### Crystals of space group I4mm that contain oxygen and their density and lattice parameter a

Below are 10 crystals of space group I4mm that contain oxygen. The columns give their density and lattice parameter a. These values come from HSE06 calculations in the unnamed plane-wave code. The mean atomic mass is not a calculated result. It follows from the formula.

```
crystal      mean atomic mass (u)  density (g/cm³)  a (Å)
LaBiTeO2                    101.5              8.0  4.049
SrPb3O4                      96.7              7.4  5.779
GePb3O4                      94.8              7.9  5.451
BaSr3Sb2O                    94.2              4.9  5.010
BaCa3Sb2O                    73.9              4.3  4.778
Y4Cu4Se3SO4                  58.9              6.0  5.462
BaPb3O4                     102.9              7.5  5.811
SnPb3O4                     100.5              7.9  5.555
Y4Cu4SeS3O4                  53.1              5.7  5.418
BaSr2CaSb2O                  87.5              4.6  4.968
```

Crystals with a higher mean atomic mass mostly have a higher density as well. This is a tendency, not a strict rule. Compare BaSr3Sb2O with Y4Cu4Se3SO4. The mean atomic mass is higher for BaSr3Sb2O, at 94.2 u against 58.9 u. The density of BaSr3Sb2O, 4.9 g/cm³, is nevertheless lower than that of Y4Cu4Se3SO4, 6.0 g/cm³. The heavier atoms of BaSr3Sb2O would raise its density. The larger volume per atom lowers it more. That volume is 32.00 Å³, compared with 16.18 Å³ for Y4Cu4Se3SO4. Since density is mean atomic mass over volume per atom, BaSr3Sb2O ends up less dense than Y4Cu4Se3SO4. BaCa3Sb2O and Y4Cu4SeS3O4 are also an exception. BaCa3Sb2O has the higher mean atomic mass, with 73.9 u against 53.1 u. Yet its density is lower, with 4.3 g/cm³ against 5.7 g/cm³. Why is BaCa3Sb2O less dense than Y4Cu4SeS3O4 despite its heavier atoms? The answer is the volume per atom. It is 28.54 Å³ for BaCa3Sb2O and 15.57 Å³ for Y4Cu4SeS3O4. Density is the mean atomic mass over this volume. The volume difference is the whole reason. The highest density belongs to LaBiTeO2, with 8.0 g/cm³. The lowest belongs to BaCa3Sb2O, with 4.3 g/cm³.